Table of density, Fermi velocity, volume per atom and density of states near the Fermi level for crystals with the bcc structure

The table below lists the density, Fermi velocity, volume per atom and density of states near the Fermi level of 10 crystals with the bcc structure, calculated with rev-vdW-DF2 in CP2K.

```
crystal,density (g/cm³),mean Fermi velocity (×10⁵ m/s),volume per atom (Å³),DOS within 0.2 eV of the Fermi level (states/eV per atom)
Cs,2.139,5.272,103.196,1.27
Al,2.638,16.404,16.984,0.43
Li,0.553,8.671,20.849,0.47
Ti,4.713,3.080,16.866,2.20
Hf,13.508,3.973,21.942,1.87
Tl,11.122,11.693,30.514,0.49
Rb,1.632,7.375,86.973,0.89
Ag,10.168,13.906,17.616,0.28
Zr,6.750,4.278,22.441,1.68
Mo,10.127,8.001,15.732,0.64
```

No clear trend connects the density with the volume per atom for these crystals. Recall that density = (mean atomic mass) / (volume per atom). For masses in u and volumes in Å³, the factor 1.6605 converts the result to g/cm³. The volume per atom is largest for Cs and smallest for Mo, at 103.196 Å³ and 15.732 Å³ respectively.